Calculated elastic constant C44, elastic constant C13, Debye temperature and mean nearest-neighbour distance of crystals of space group P6_3mc

The table below lists the elastic constant C44, elastic constant C13, Debye temperature and mean nearest-neighbour distance of 8 crystals of space group P6_3mc. All values were calculated with MACE-MPA-0 in MACE 0.3.16.

```
crystal,C44 (GPa),C13 (GPa),elastic Debye temperature (K),mean nearest-neighbour distance (Å)
MgHgTe2,11,20.6,157,2.84
BaIn2SbP,23,27.4,198,2.91
Li6MgO4,36,38.8,608,1.92
Zn2CdO3,23,85.6,316,2.03
TiAlMoC,111,120.9,603,2.26
NbAlWC,120,121.9,442,2.29
Ti2Cr2AlN3,122,132.8,679,2.10
CrAlWC,116,139.8,487,2.18
```

- In most cases, a higher Debye temperature goes together with a smaller mean nearest-neighbour distance.
- TiAlMoC is an exception to this trend: its Debye temperature is higher than that of Zn2CdO3 (603 K against 316 K), yet its mean nearest-neighbour distance is larger (2.26 Å against 2.03 Å).
- At the two ends of the range in mean nearest-neighbour distance are BaIn2SbP, with 2.91 Å, and Li6MgO4, with 1.92 Å.